# Crystals that contain indium: calculated density of states near the Fermi level and volume per atom

In this example we computed the density of states near the Fermi level and volume per atom of 11 crystals that contain indium. Every calculation used PBEsol and was run in VASP 6.6.1.

| crystal | structure | DOS within 0.2 eV of the Fermi level (states/eV per atom) | volume per atom (Å³) |
|---|---|---|---|
| In2Ag | antifluorite | 0.36 | 23.6 |
| InPN2 | P3m1 | 0.23 | 14.3 |
| InCuSn | R-3m | 0.38 | 21.0 |
| LiIn | CsCl type | 0.29 | 18.8 |
| Ga2In2GeTe5 | R3m | 0.40 | 26.6 |
| In2CuSn | Pm | 0.36 | 21.6 |
| In2Cd | I4/mmm | 0.42 | 24.6 |
| SrIn3 | P6_3/mmc | 0.60 | 27.4 |
| In3Au3Bi2N2 | P4mm | 0.43 | 20.6 |
| InAgO | Cmme | 0.10 | 17.9 |
| InCd2Pd | F-43m | 0.25 | 18.8 |

When we sorted the crystals by density of states near the Fermi level, the volume per atom mostly rose along with it: where the density of states near the Fermi level was higher, the volume per atom was usually larger too. The trend did not hold for every pair. In3Au3Bi2N2 had the higher density of states near the Fermi level (0.43 states/eV per atom against 0.36 states/eV per atom), yet its volume per atom (20.6 Å³) was smaller than that of In2Ag (23.6 Å³). Of all the crystals, SrIn3 had the highest density of states near the Fermi level (0.60 states/eV per atom), while InAgO had the lowest (0.10 states/eV per atom).